Band gaps computed for a set of crystals that contain selenium

Computed values of the band gaps are given for 6 crystals that contain selenium. We used rev-vdW-DF2 within VASP. Before computing these properties, we relaxed each structure with PBE+D3(BJ). Unlike the other columns, the mean atomic mass comes from the formula.

| crystal | structure | mean atomic mass (u) | band gap (eV) |
|---|---|---|---|
| VSeS | P-6m2 | 53.99 | 0.000 |
| MoSeS | P-6m2 | 68.99 | 0.662 |
| GaSe | P6_3/mmc | 74.35 | 0.715 |
| NbWSe2S2 | P-6m2 | 83.13 | 0.000 |
| GaAgTeSe | R3m | 96.04 | 0.000 |
| W4Se7S | P3m1 | 110.02 | 0.705 |

With band gaps of 0.715 eV and 0.705 eV, GaSe and W4Se7S are almost equal in band gap. Their mean atomic masses, 74.35 u and 110.02 u, are well apart. Knowing the band gap of a crystal here does not indicate its mean atomic mass in any clear way.